### Band gaps across crystals of space group R32

For 14 crystals of space group R32, I give the band gaps below. These are calculated values, obtained with PBE as implemented in GPAW. The crystal structures were relaxed beforehand with PBEsol. Mean atomic masses come from the chemical formulas and are not part of the computed results.

```
crystal     mean atomic mass (u)  band gap (eV)
ScAlO3                     23.99          4.470
CsBe2BO3F2                 27.53          6.198
YScO3                      36.37          4.447
LaYSc2O6                   41.37          4.010
BaHfAl2O6                  46.58          3.257
SrLa2TiO6                  50.93          2.270
HfTi2N3                    52.71          0.000
RbLiTa2O6                  55.03          2.384
LiTa2AgO6                  57.27          1.956
Ti3Al2Mo3                  60.68          0.000
LiAgBi2O6                  62.88          0.000
La2ZrPbO6                  67.22          1.796
SnPbBi2O6                  83.99          0.816
Ni6Bi5Sb                  126.57          0.000
```

Averaged over the 11 crystals that contain oxygen, the band gap is 2.873 eV, against 0.000 eV for the rest. The mean atomic mass and the band gap tend to move in opposite directions in this table. La2ZrPbO6 and HfTi2N3 do not fit the tendency. With 67.22 u against 52.71 u, La2ZrPbO6 has the higher mean atomic mass, while its band gap of 1.796 eV is larger than the 0.000 eV of HfTi2N3.